Calculated volume per atom and bulk modulus for crystals of space group Amm2

This brief covers 8 crystals of space group Amm2. Their volume per atom and bulk modulus were calculated with PBEsol, run in VASP. Mean atomic masses are taken from the formulae, not from the calculations. These results say nothing about whether every crystal listed can be made, and some of them exist only on paper.

```json
[
  {"crystal": "KNaTa2O6", "volume per atom (Å³)": 12.509, "mean atomic mass (u)": 52, "bulk modulus (GPa)": 204.6},
  {"crystal": "B4AsP3", "volume per atom (Å³)": 12.053, "mean atomic mass (u)": 26, "bulk modulus (GPa)": 161.8},
  {"crystal": "Si7C", "volume per atom (Å³)": 17.302, "mean atomic mass (u)": 26, "bulk modulus (GPa)": 102.2},
  {"crystal": "Al2Ga2As3P", "volume per atom (Å³)": 22.151, "mean atomic mass (u)": 56, "bulk modulus (GPa)": 74.4},
  {"crystal": "ZnCd2HgS4", "volume per atom (Å³)": 23.489, "mean atomic mass (u)": 77, "bulk modulus (GPa)": 64.2},
  {"crystal": "GaIn3As4", "volume per atom (Å³)": 26.838, "mean atomic mass (u)": 89, "bulk modulus (GPa)": 58.0},
  {"crystal": "Ga4Sb3P", "volume per atom (Å³)": 26.304, "mean atomic mass (u)": 84, "bulk modulus (GPa)": 56.9},
  {"crystal": "Mg3ZnTeSe2S", "volume per atom (Å³)": 25.824, "mean atomic mass (u)": 57, "bulk modulus (GPa)": 48.4}
]
```

On the whole, the mean atomic mass rises with the volume per atom. For Si7C and KNaTa2O6 the order is different: Si7C has the larger volume per atom (17.302 Å³ versus 12.509 Å³), while its mean atomic mass (26 u) is lower than that of KNaTa2O6 (52 u). Values of volume per atom range from 12.053 Å³ for B4AsP3 to 26.838 Å³ for GaIn3As4. Of the entries, 3 contain gallium. Their mean volume per atom is 25.098 Å³, compared with 18.235 Å³ for the others.